I computed the band gap and electron affinity of 7 films with (11-20) faces that contain sulfur at the PBEsol+D3(BJ) level with GPAW 26.7.0, and the table below summarizes the values. Before these calculations, I relaxed all structures with PBEsol.

\begin{tabular}{lrrrr}
\hline
crystal & crystal structure & film & band gap (eV) & electron affinity (eV) \\
\hline
ZnHgS2(11-20) & P3m1 & 7.9 Å & 1.6 & 4.4 \\
ZnCdSeS(11-20) & R3m & 8.1 Å & 1.7 & 4.1 \\
Zn2Hg2TeS3(11-20) & – & 8 Å, Te at the surface & 1.5 & 4.0 \\
GaCuSO(11-20) & P3m1 & 3.5 Å & 1.5 & 3.7 \\
ZnS(11-20) & wurtzite & 7.6 Å & 2.7 & 3.5 \\
MgZn2SeS2(11-20) & P3m1 & 5.9 Å & 2.5 & 3.5 \\
MgCdTeS(11-20) & P3m1 & 4.3 Å & 2.8 & 3.4 \\
\hline
\end{tabular}

As a rule, though with some exceptions, I find a smaller band gap for crystals whose electron affinity is larger. For ZnCdSeS(11-20) and GaCuSO(11-20), the trend is reversed: ZnCdSeS(11-20) has the larger electron affinity of the two (4.1 eV and 3.7 eV), but the band gap of ZnCdSeS(11-20) (1.7 eV) is larger than that of GaCuSO(11-20) (1.5 eV). The smallest electron affinity in this set is that of MgCdTeS(11-20) (3.4 eV), and the largest is that of ZnHgS2(11-20) (4.4 eV).